The values below are calculated, not measured. They give the formation energies of 10 crystals of space group P1, from PBEsol runs in SIESTA 5.4.2. Note one point about the mean atomic mass. It is taken from the formula, not calculated.

| crystal | formation energy (eV/atom) | mean atomic mass (u) |
|---|---|---|
| Cd2GeSnP4 | −0.012 | 67.51 |
| ZnCu2SiSe3S | −0.373 | 61.19 |
| MgCd2HgS4 | −0.841 | 72.24 |
| YAl6GaIn4N12 | −1.001 | 39.50 |
| Si3GeSeN4O | −1.145 | 30.79 |
| MgZn3Si4N8 | −1.171 | 27.80 |
| Y2AlGa3N6 | −1.226 | 41.50 |
| Si3GeN4O2 | −1.496 | 24.49 |
| HfSiGeO6 | −2.528 | 41.69 |
| Hf3WO8 | −3.167 | 70.61 |

Of all crystals here, Cd2GeSnP4 has the highest formation energy. Its value is −0.012 eV/atom. The lowest formation energy belongs to Hf3WO8, with −3.167 eV/atom. No clear pattern connects the mean atomic mass with the formation energy in this table. The mean atomic mass is almost equal for Y2AlGa3N6 (41.50 u) and HfSiGeO6 (41.69 u). The formation energy is not: −1.226 eV/atom for Y2AlGa3N6, −2.528 eV/atom for HfSiGeO6. The formation energy averages −2.084 eV/atom over the 4 crystals that contain oxygen. Over the other crystals it averages −0.771 eV/atom.